Mean nearest-neighbour distance and band gap of single layers that contain sulfur

For 7 single layers that contain sulfur we calculated the mean nearest-neighbour distance and band gap with revPBE, using GPAW 26.7.0, and collected the results in the table below.

| crystal | mean nearest-neighbour distance (Å) | band gap (eV) |
|---|---|---|
| ZnAl2S4 | 2.287 | 1.757 |
| TiS2 | 2.444 | 0.148 |
| ReSeS | 2.452 | 0.000 |
| NbSeS | 2.534 | 0.000 |
| ZrSnS4 | 2.581 | 0.383 |
| ZrSeS | 2.644 | 0.941 |
| SnSeS | 2.710 | 0.258 |

Knowing the band gap of a crystal in this table tells you little about its mean nearest-neighbour distance.